We report the net spin moment per atom and density of states near the Fermi level of 15 crystals of space group P4/mmm, calculated at the rSCAN level with VASP. The geometries used here were obtained from earlier relaxations with PBEsol.

| crystal | net moment per atom (μB) | DOS within 0.2 eV of the Fermi level (states/eV per atom) |
|---|---|---|
| GdPtSn2 | 1.787 | 0.510 |
| Fe5Ni2Pt3 | 1.744 | 0.652 |
| Mn6InSnC2 | 1.672 | 0.663 |
| Mn6GaSnC2 | 1.626 | 0.721 |
| Mn6AlSnC2 | 1.576 | 0.725 |
| FeCoNiPt | 1.473 | 0.498 |
| Mn6SiSnC2 | 1.390 | 1.028 |
| Mn3Cu5Ag2 | 1.167 | 0.411 |
| LiFePt2 | 1.006 | 0.596 |
| Mn3Zn5Ag2 | 0.964 | 0.430 |
| Mn3Al5Ag2 | 0.768 | 0.398 |
| Sr2ZrRuO6 | 0.204 | 0.200 |
| La2VZnO6 | 0.110 | 0.277 |
| HfRuN2 | 0.109 | 0.489 |
| VPb2BiO6 | 0.103 | 0.065 |

A higher density of states near the Fermi level is, for the most part, accompanied by a larger net spin moment per atom. Comparing Mn6SiSnC2 with GdPtSn2 illustrates a departure from the trend. With a density of states near the Fermi level of 1.028 states/eV per atom against 0.510 states/eV per atom, Mn6SiSnC2 might be expected to follow the pattern, yet its net spin moment per atom of 1.390 μB is smaller than the 1.787 μB found for GdPtSn2. The 3 crystals that contain oxygen have a mean density of states near the Fermi level of 0.181 states/eV per atom, compared with 0.593 states/eV per atom for the remainder.